Calculated values of substitution energy and distance to the site's neighbours are tabulated for 11 point defects in crystals that contain arsenic. The method is PBE and the program VASP 6.6.1.

```
crystal     crystal structure                      defect  substitution energy (eV)  mean distance to neighbours (Å)
AlGa2AsP2                Imm2   O-doped, cell of 30 atoms                    −1.148                            2.272
In3AsP2                  P3m1  Ru-doped, cell of 24 atoms                     1.503                            2.314
NiAsSe                  P2_13   P-doped, cell of 24 atoms                     0.171                            2.362
In4AsN3                 P-43m   P-doped, cell of 32 atoms                    −0.824                            2.568
Al3GaAs3P                 R3m  In-doped, cell of 32 atoms                     0.281                            2.578
CdPd5As                P4/mmm  Pb-doped, cell of 28 atoms                     1.693                            2.675
Ga6AsP5                    R3  Pb-doped, cell of 24 atoms                     1.995                            2.704
Mg2CuAgAs2              P-4m2   P-doped, cell of 24 atoms                    −0.032                            2.724
AlGaSbAs                   Cm  Hg-doped, cell of 32 atoms                     0.927                            2.725
ScAlAs2                  R-3m  Ge-doped, cell of 28 atoms                     0.907                            2.746
InAs              zinc blende  Se-doped, cell of 32 atoms                    −0.107                            2.796
```

Of all the entries, Pb-doped Ga6AsP5 has the highest substitution energy, at 1.995 eV. The lowest is that of O-doped AlGa2AsP2, at −1.148 eV. Across this table, the substitution energy gives no clear guide to the distance to the site's neighbours.

All defects are taken as neutral, with energies referred to the pure elements for the atoms exchanged.